Crystals that contain oxygen and their calculated band gaps

Calculations with evGW0@r2SCAN in VASP 6.6.1 give the band gaps listed below for 9 crystals that contain oxygen. Before these calculations, the structures were relaxed with HSE06. The mean atomic mass follows from the chemical formula alone and is not a result of the calculations.

| crystal | mean atomic mass (u) | band gap (eV) |
|---|---|---|
| BaO (NiAs type) | 76.66 | 3.945 |
| BaZrO3 (cubic perovskite) | 55.31 | 5.085 |
| ZrHf2TiO8 (C2/m) | 52.01 | 4.809 |
| SnO2 (rutile) | 50.24 | 3.192 |
| Sr2ZrSnO6 (P4/mmm) | 48.12 | 4.955 |
| SrCaTiPtO6 (I-4) | 46.66 | 3.003 |
| SrSc2HfO6 (P4/mmm) | 45.20 | 2.817 |
| TiSiO4 (P6_3mc) | 23.32 | 7.479 |
| Na2InH4ClO4 (P4/nmm) | 22.02 | 6.778 |

The band gap ranges from 2.817 eV for SrSc2HfO6 to 7.479 eV for TiSiO4. In this set of crystals, the mean atomic mass does not follow the band gap in any recognizable way. The mean band gap is 3.592 eV for the 3 crystals that contain strontium and 5.215 eV for the others.